# Crystals of space group R-3m: minimum direct gaps

I run revPBE calculations in SIESTA for 8 crystals of space group R-3m, and the table shows the resulting minimum direct gaps. For the structures, I rely on relaxations done with PBEsol before the present calculations. I include the mean atomic mass for comparison, but it comes straight from the formula, not from the calculations.

```
crystal   minimum direct gap (eV)  mean atomic mass (u)
Ge3Sn3N8                    0.580                 49.01
InCuO2                      0.788                 52.59
AlCuO2                      1.108                 30.63
Sc3GaN4                     1.147                 32.58
YScAl2N4                    1.610                 30.48
Si3Ge3N8                    2.854                 29.59
NaAlO2                      5.168                 20.49
LiAlO2                      6.618                 16.48
```

LiAlO2 has the largest minimum direct gap in the table, 6.618 eV, and Ge3Sn3N8 the smallest, 0.580 eV. Crystals with a larger minimum direct gap mostly have a lower mean atomic mass, though not without exception. InCuO2 and Ge3Sn3N8 go against this: InCuO2 has the larger minimum direct gap (0.788 eV against 0.580 eV), yet its mean atomic mass is higher, 52.59 u against 49.01 u. Averaged over the crystals that contain aluminium, 4 in all, the minimum direct gap is 3.626 eV. For the rest it is 1.342 eV.